**Calculated effective electron mass and refractive index of crystals that contain calcium**

The table below lists the effective electron mass and refractive index of 6 crystals that contain calcium, as calculated with PBEsol in VASP 6.6.1.

| crystal | electron mass (mₑ) | long-wavelength refractive index |
|---|---|---|
| Ca2ZnMoO6 (I4/m) | 2.02 | 2.362 |
| Ca3ZrTi2O9 (P-3m1) | 0.60 | 2.348 |
| BaCaScTaO6 (F-43m) | 0.54 | 2.217 |
| CaPbCl4 (R-3m) | 0.72 | 2.007 |
| CaHgF4 (P4/nmm) | 0.51 | 1.723 |
| CaHgF4 (P4/mmm) | 0.48 | 1.710 |

In general, crystals with a higher refractive index also have a larger effective electron mass, although the relation is not strict. This does not hold for Ca3ZrTi2O9 and CaPbCl4. The refractive index is 2.348 for Ca3ZrTi2O9 and 2.007 for CaPbCl4, whereas the effective electron mass is 0.60 mₑ for Ca3ZrTi2O9 and 0.72 mₑ for CaPbCl4, so that the effective electron mass of Ca3ZrTi2O9 is smaller. The effective electron mass ranges from 0.48 mₑ for CaHgF4 (P4/mmm) to 2.02 mₑ for Ca2ZnMoO6.